### Films with (11-20) faces: minimum direct gap, ionisation energy and electron affinity

Listed below are the minimum direct gap, ionisation energy and electron affinity of 8 films with (11-20) faces, as calculated with SCAN in VASP 6.6.1. All structures were first relaxed with LDA, and these relaxed structures were used here.

```
crystal          crystal structure    film  minimum direct gap (eV)  ionisation energy (eV)  electron affinity (eV)
SnPbTe2(11-20)                R-3m   8.9 Å                    0.753                   4.553                   3.894
B2PN(11-20)                    R3m   8.6 Å                    1.198                   4.944                   4.492
ScAlN2(11-20)                P-6m2   7.0 Å                    1.445                   3.498                   2.052
CdHgSeS(11-20)                P3m1   8.4 Å                    1.555                   5.901                   4.352
Zn5TeSe4(11-20)                R3m   6.0 Å                    2.335                   5.713                   3.634
ScInO3(11-20)                  R3c   8.0 Å                    2.795                   6.679                   3.884
Cs2ICl(11-20)                 R-3m  10.0 Å                    4.392                   5.304                   0.913
K2ICl(11-20)                  R-3m  11.4 Å                    4.447                   5.569                   1.122
```

On the whole, electron affinity and minimum direct gap move in opposite directions: where the electron affinity is larger, the minimum direct gap tends to be smaller. For ScInO3(11-20) and ScAlN2(11-20) the tendency is reversed: electron affinity 3.884 eV against 2.052 eV, minimum direct gap 2.795 eV against 1.445 eV, so ScInO3(11-20) has the larger electron affinity but the larger minimum direct gap. Similar electron affinity (3.894 eV for SnPbTe2(11-20), 3.884 eV for ScInO3(11-20)) goes here with a clearly different minimum direct gap (0.753 eV and 2.795 eV). The largest electron affinity in the table belongs to B2PN(11-20), at 4.492 eV, and the smallest to Cs2ICl(11-20), at 0.913 eV.